Results for crystals of space group P4/mmm: density of states near the Fermi level, net spin moment per atom and degree of spin polarisation near the Fermi level

The density of states near the Fermi level, net spin moment per atom and degree of spin polarisation near the Fermi level in the following table are calculated values. They were obtained with LDA (VWN) in FLEUR for 8 crystals of space group P4/mmm. For the structure relaxation, PBEsol was used, which is not the method behind the values shown here.

```
crystal    DOS within 0.2 eV of the Fermi level (states/eV per atom)  net moment per atom (μB)  degree of spin polarisation (%)
BaYMn2O5                                                         0.4                      0.82                             9.90
LaMnAg2                                                          0.8                      1.02                            21.60
LaMnAu2                                                          0.7                      1.02                            25.57
Mn6SiSnC2                                                        0.7                      0.55                            34.51
FeNi2Pd                                                          0.8                      1.14                            63.33
FeCo2Pd                                                          0.9                      1.57                            65.13
CoPd                                                             1.3                      1.10                            76.12
CsTiICl2                                                         0.9                      0.40                            99.25
```

Of all crystals in the table, CoPd has the highest density of states near the Fermi level (1.3 states/eV per atom), and BaYMn2O5 has the lowest density of states near the Fermi level (0.4 states/eV per atom). If you compare the density of states near the Fermi level and the degree of spin polarisation near the Fermi level column, you will see that a higher density of states near the Fermi level mostly goes with a higher degree of spin polarisation near the Fermi level. One exception is LaMnAg2, whose density of states near the Fermi level of 0.8 states/eV per atom is higher than the 0.7 states/eV per atom of Mn6SiSnC2, whilst its degree of spin polarisation near the Fermi level, 21.60 %, is lower than 34.51 %. Averaged over the 4 crystals that contain manganese, the density of states near the Fermi level comes to 0.7 states/eV per atom. The other crystals average 1.0 states/eV per atom.